Calculated Debye temperature and elastic constant C13 for crystals of space group P3m1

In this exercise we look at 10 crystals of space group P3m1. Their Debye temperature and elastic constant C13 were calculated with PET-OMat-S, using UPET 0.3.1, and are listed in the table.

| crystal | elastic Debye temperature (K) | C13 (GPa) |
|---|---|---|
| AlIn2N3 | 461.4 | 74.29 |
| AlWN2 | 470.6 | 149.57 |
| GePb2C | 148.9 | 38.76 |
| MgZn2SeS2 | 306.1 | 34.83 |
| CoRhBiAs | 223.6 | 106.46 |
| ZrHfTi4N6 | 680.2 | 175.71 |
| In2Pd2Bi | 168.1 | 64.45 |
| Mg6TeSe4S | 244.4 | 28.46 |
| ZrHf2MoN4 | 492.0 | 185.04 |
| NiCuRh | 413.9 | 104.44 |

Of all the crystals listed, ZrHfTi4N6 has the highest Debye temperature (680.2 K) and GePb2C the lowest (148.9 K). On the whole, the elastic constant C13 is higher where the Debye temperature is higher. Against this tendency, AlIn2N3 has a higher Debye temperature than CoRhBiAs (461.4 K against 223.6 K) and still a lower elastic constant C13 (74.29 GPa against 106.46 GPa). Take AlIn2N3 (Debye temperature 461.4 K, elastic constant C13 74.29 GPa) and AlWN2 (Debye temperature 470.6 K, elastic constant C13 149.57 GPa): nearly the same Debye temperature, but clearly different elastic constant C13. Splitting the table, the 4 crystals that contain nitrogen give a mean Debye temperature of 526.0 K and the remaining ones 250.8 K.